This table covers 9 films that contain silicon and gives ionisation energy, electron affinity and minimum direct gap for each. The values come from PBE0@PBE calculations run in GPAW 26.7.0. Before these calculations, each structure was relaxed with LDA.

| crystal | crystal structure | film | ionisation energy (eV) | electron affinity (eV) | minimum direct gap (eV) |
|---|---|---|---|---|---|
| Si2GeN4(010) | P2_1/m | 7.4 Å | 7.03 | 3.947 | 3.087 |
| Si3Ge(11-20) | P3m1 | 7.7 Å, H-capped | 5.53 | 2.594 | 3.319 |
| SiGeO4(001) | P-42_1m | 11.1 Å | 8.08 | 4.316 | 3.767 |
| SiC(110) | zinc blende | 7.7 Å, H-capped | 6.11 | 2.449 | 3.812 |
| SiS2(110) | I-42d | 13.3 Å | 7.81 | 3.652 | 4.253 |
| SnSiO4(010) | Cmmm | 6.4 Å | 9.22 | 4.916 | 4.355 |
| Si4SeO7(110) | – | 12 Å, Se at the surface | 7.76 | 3.243 | 4.593 |
| Si4SO7(110) | – | 12 Å, S at the surface | 8.33 | 3.123 | 5.264 |
| SiO2(110) | – | 12 Å, O at the surface | 9.59 | 2.998 | 6.667 |

Ionisation energy and minimum direct gap go together, as a rule. A higher ionisation energy mostly comes with a larger minimum direct gap. SiGeO4(001) breaks the tendency. With 8.08 eV, its ionisation energy is higher than the 7.76 eV of Si4SeO7(110). Its minimum direct gap of 3.767 eV is smaller than the 4.593 eV of Si4SeO7(110). The ionisation energy ranges from 5.53 eV for Si3Ge(11-20) to 9.59 eV for SiO2(110). The crystals that contain oxygen, 5 of them, have a mean ionisation energy of 8.60 eV. For those that do not, it is 6.62 eV.